The values of band gap and lattice parameter a in this table are calculated, not measured. They come from WC runs in GPAW 26.7.0 for 13 crystals of space group P3m1 that contain sulfur. Mean atomic masses are taken from the formulas.

```
crystal     band gap (eV)   a (Å)  mean atomic mass (u)
InAgS2               0.00  4.0898                    72
CdHgSeS              0.00  4.2322                   106
Cd2Hg2SeS3           0.00  4.1878                   100
Pb3TeSeS             0.27  4.3413                   143
LiSbS2               0.45  4.5542                    48
AgGaS2               0.70  3.5556                    60
ZnCdSeS              1.09  4.0423                    72
Mg3HgSe2S2           1.11  4.1512                    62
ScAgS2               1.34  3.7554                    54
MgCd2S3              1.47  4.0814                    58
MgCdSeS              1.59  4.1700                    62
AlAgS2               1.76  3.5002                    50
Mg3CdS4              2.18  4.0431                    39
```

- A larger band gap usually goes with a lower mean atomic mass here. This is a tendency, not a strict rule.
- MgCdSeS and LiSbS2 do not fit the tendency. The band gap is 1.59 eV for MgCdSeS and 0.45 eV for LiSbS2. The mean atomic mass is 62 u for MgCdSeS and 48 u for LiSbS2, so the mean atomic mass of MgCdSeS is higher.
- The mean band gap is 1.59 eV for the 4 crystals that contain magnesium. It is 0.62 eV for the remaining ones.

Band gaps calculated with WC are usually smaller than measured ones.